Crystals that contain gallium: volume per atom and shear modulus

For 13 crystals that contain gallium, the volume per atom and shear modulus were calculated with r2SCAN. The calculations were run in GPAW, and the results are collected in the table below.

| crystal | structure | volume per atom (Å³) | shear modulus (GPa) |
|---|---|---|---|
| GaAgHg2Se4 | I-42m | 27.29 | 15 |
| GaRu3 | Cu3Au type | 13.77 | 49 |
| NaGa2AgSe4 | I-4 | 25.82 | 12 |
| GaCuHg2Te4 | I-4 | 31.09 | 19 |
| AlGaAg2Te4 | I-4 | 30.57 | 18 |
| Al2Ga2AsP3 | Amm2 | 21.14 | 51 |
| LiGaGe | half-Heusler | 17.68 | 43 |
| Ga3InAs4 | P-43m | 24.20 | 41 |
| NaGaSe2 | I-42d | 26.46 | 9 |
| GaAgHg2Te4 | I-4 | 32.98 | 15 |
| Ga4Ge2SeS | I-4 | 22.99 | 37 |
| GaFe3 | Cu3Au type | 12.21 | 61 |
| Al3GaOs2 | C2 | 13.93 | 123 |

- The shear modulus and the volume per atom tend to move in opposite directions.
- GaCuHg2Te4 and NaGa2AgSe4 run against this tendency. GaCuHg2Te4 has the higher shear modulus (19 GPa against 12 GPa), yet its volume per atom is larger (31.09 Å³ against 25.82 Å³).
- A mean volume per atom of 31.55 Å³ is found for the 3 crystals that contain tellurium. The rest of the table gives a mean of 20.55 Å³.
- The volume per atom ranges from 12.21 Å³ for GaFe3 to 32.98 Å³ for GaAgHg2Te4.